Calculated change in volume per atom, substitution energy and gap between filled and empty levels for silicon-doped crystals that contain oxygen

Each row is one of 15 silicon-doped crystals that contain oxygen. The columns give the change in volume per atom, substitution energy and gap between filled and empty levels. These are calculated values (r2SCAN, the unnamed code).

| crystal | crystal structure | defect | change in volume (%) | substitution energy (eV) | gap between filled and empty levels (eV) |
|---|---|---|---|---|---|
| Mg2TiGeO6 | R3 | Si-doped, cell of 40 atoms | -1.226 | -2.96 | 3.78 |
| Ba2SnO4 | I4/mmm | Si-doped, cell of 35 atoms | -3.248 | -1.92 | 3.27 |
| KNa2AsO4 | I-42m | Si-doped, cell of 32 atoms | -0.489 | -1.82 | 0.00 |
| Ba2In2O5 | Ima2 | Si-doped, cell of 36 atoms | -2.919 | -1.62 | 0.00 |
| Ga4InCu3O8 | Pmm2 | Si-doped, cell of 32 atoms | -0.936 | -1.29 | 0.00 |
| BaIn2O4 | P2_1/m | Si-doped, cell of 28 atoms | -1.850 | -0.11 | 0.00 |
| Sc2AlGaO6 | R3 | Si-doped, cell of 40 atoms | -0.987 | 0.64 | 0.00 |
| Y2CN2O2 | P6_3/mmc | Si-doped, cell of 42 atoms | 1.792 | 1.91 | 2.42 |
| Al3GaO6 | R3 | Si-doped, cell of 40 atoms | 0.441 | 2.34 | 0.00 |
| InBO3 | R-3c | Si-doped, cell of 40 atoms | 2.805 | 2.63 | 0.00 |
| YScAlInO6 | R3 | Si-doped, cell of 40 atoms | -1.008 | 2.99 | 0.00 |
| BaO2 | I4/mmm | Si-doped, cell of 24 atoms | 7.059 | 4.15 | 0.95 |
| ZrO2 | P2_1/c | Si-doped, cell of 24 atoms | 2.972 | 9.70 | 1.14 |
| BaTiO3 | P4mm | Si-doped, cell of 30 atoms | 10.404 | 9.95 | 0.62 |
| CaO | rock salt | Si-doped, cell of 32 atoms | 6.144 | 11.17 | 0.00 |

- The change in volume per atom is largest for Si-doped BaTiO3 (10.404 %) and smallest for Si-doped Ba2SnO4 (-3.248 %).
- Crystals with a larger change in volume per atom tend to have a higher substitution energy as well.
- Not all crystals follow it. Si-doped KNa2AsO4 has a larger change in volume per atom than Si-doped BaIn2O4, -0.489 % versus -1.850 %. Its substitution energy, however, is lower: -1.82 eV versus -0.11 eV.
- Compare Si-doped Y2CN2O2 with Si-doped YScAlInO6 as well. The change in volume per atom is 1.792 % for Si-doped Y2CN2O2 and -1.008 % for Si-doped YScAlInO6. So Si-doped Y2CN2O2 has the larger change in volume per atom. But the substitution energy of Si-doped Y2CN2O2 (1.91 eV) is lower than that of Si-doped YScAlInO6 (2.99 eV). This is a further exception.

Defect energies here refer to the pure elements as the source and sink of atoms. The defects are neutral.